# Crystals of space group Cm: calculated effective electron mass, effective hole mass and volume per atom

The effective electron mass, effective hole mass and volume per atom of 9 crystals of space group Cm are listed below. They were computed with VASP, using r2SCAN+rVV10.

| crystal | electron mass (mₑ) | hole mass (mₑ) | volume per atom (Å³) |
|---|---|---|---|
| Cd4Te3S | 0.106 | 0.2 | 32.13 |
| ScAlIn2N4 | 0.207 | 1.4 | 13.84 |
| Sn3Bi6Te11Se | 0.154 | 0.2 | 33.75 |
| Sn8TeO7 | 0.594 | 0.8 | 22.52 |
| HgPbSe2 | 0.521 | 0.5 | 29.15 |
| Mo4Te5Se2S | 0.882 | 1.4 | 23.52 |
| ZnPb3Se2S2 | 0.342 | 0.6 | 30.68 |
| Sn8TeS7 | 0.310 | 0.6 | 25.94 |
| Mg4Te3S | 0.286 | 0.5 | 30.27 |

In most cases, a larger volume per atom goes with a smaller effective hole mass. Compare ZnPb3Se2S2 with HgPbSe2. The volume per atom is larger for ZnPb3Se2S2 (30.68 Å³) than for HgPbSe2 (29.15 Å³). Still, the effective hole mass of ZnPb3Se2S2 is larger, at 0.6 mₑ against 0.5 mₑ. The volume per atom is largest for Sn3Bi6Te11Se, with 33.75 Å³. It is smallest for ScAlIn2N4, with 13.84 Å³.